### Films with (100) faces: mean nearest-neighbour distance, density of states near the Fermi level and surface energy

We start from a table of 10 films with (100) faces. For each one it gives the mean nearest-neighbour distance, density of states near the Fermi level and surface energy, as calculated with LDA in CP2K.

| crystal | crystal structure | film | mean nearest-neighbour distance (Å) | DOS within 0.2 eV of the Fermi level (states/eV per atom) | surface energy (J/m²) |
|---|---|---|---|---|---|
| ZrCo2Si2(100) | I4/mmm | 5.6 Å | 2.30 | 1.1 | 3.03 |
| CuAg2Sn(100) | Pmn2_1 | 9.2 Å | 2.75 | 0.3 | 0.92 |
| TiSi(100) | Cmmm | 3.6 Å | 2.65 | 1.0 | 1.97 |
| ScBSe3(100) | I-4m2 | 5.4 Å | 2.21 | 0.5 | 0.95 |
| Ti4CN(100) | I-4m2 | 4.2 Å | 2.04 | 0.8 | 2.26 |
| Zr3Si2(100) | P4/mbm | 7.1 Å | 2.59 | 1.1 | 2.59 |
| ZrGe(100) | NiAs type | 9.4 Å | 2.67 | 0.5 | 1.71 |
| ZrTiN(100) | Pmn2_1 | 7.9 Å | 2.03 | 0.8 | 2.72 |
| Ag3Sn(100) | Pmmn | 4.8 Å | 2.89 | 0.5 | 0.91 |
| CoNiSi4(100) | P4/nmm | 3.8 Å | 2.26 | 0.5 | 1.87 |

In this set, no crystal has a surface energy above that of ZrCo2Si2(100) (3.03 J/m²), and none has one below that of Ag3Sn(100) (0.91 J/m²). If we order the crystals by density of states near the Fermi level, the surface energy mostly increases along the list as well. Check TiSi(100) and ZrTiN(100) for yourself. TiSi(100) has the higher density of states near the Fermi level (1.0 states/eV per atom, against 0.8 states/eV per atom for ZrTiN(100)), yet its surface energy (1.97 J/m²) is lower than that of ZrTiN(100) (2.72 J/m²). If we separate the 4 crystals that contain zirconium from the rest, the mean surface energy is 2.51 J/m² for the first group and 1.48 J/m² for the second.